## Density of states at the Fermi level, density and volume per atom across crystals of space group P4/mmm

Here are 6 crystals of space group P4/mmm with their density of states at the Fermi level, density and volume per atom. The values come from PBE calculations run in the unnamed plane-wave code.

| crystal | DOS at the Fermi level (states/eV per atom) | density (g/cm³) | volume per atom (Å³) |
|---|---|---|---|
| Cs2ZrBr2F4 | 0.4 | 3.91 | 27.98 |
| Sc2TiAlO6 | 0.3 | 4.09 | 10.59 |
| RbYCr2O6 | 0.3 | 5.52 | 11.27 |
| BaCaMn2O6 | 0.2 | 5.56 | 11.44 |
| YCd4PO4 | 0.0 | 6.21 | 16.93 |
| Ba2MnSnO6 | 0.1 | 6.76 | 13.36 |

Of all the crystals here, Cs2ZrBr2F4 has the lowest density, 3.91 g/cm³, and Ba2MnSnO6 the highest, 6.76 g/cm³. Crystals with a higher density mostly have a lower density of states at the Fermi level, though not in every case. Ba2MnSnO6 and YCd4PO4 go against this. Ba2MnSnO6 has the higher density of the two (6.76 g/cm³ against 6.21 g/cm³), yet its density of states at the Fermi level is higher: 0.1 states/eV per atom against 0.0 states/eV per atom.